Calculation record: substitution energy and maximum atomic spin moment of point defects in crystals that contain nitrogen

For 6 point defects in crystals that contain nitrogen, the substitution energy and maximum atomic spin moment were calculated with rev-vdW-DF2, using VASP 6.6.1, and are listed below.

```
crystal   crystal structure                      defect  substitution energy (eV)  max. spin moment of an atom (μB)
H6C6Br3N             P2_1/m   S-doped, cell of 32 atoms                     1.288                               0.3
BSbN2                 P-3m1   C-doped, cell of 32 atoms                     3.387                               0.3
AlBN2                    Cm   C-doped, cell of 36 atoms                     3.947                               0.3
BN                    P-6m2   C-doped, cell of 36 atoms                     4.421                               0.3
AlB3N4                   Pm  Ge-doped, cell of 32 atoms                     4.086                               0.2
ReNCl4                   I4   W-doped, cell of 24 atoms                    −0.328                               0.2
```

C-doped BN shows the highest substitution energy in the table, 4.421 eV. The lowest substitution energy, −0.328 eV, belongs to W-doped ReNCl4. The table shows no clear relation between the maximum atomic spin moment and the substitution energy. Each defect is neutral, and its energy assumes that atoms are exchanged with the pure elements.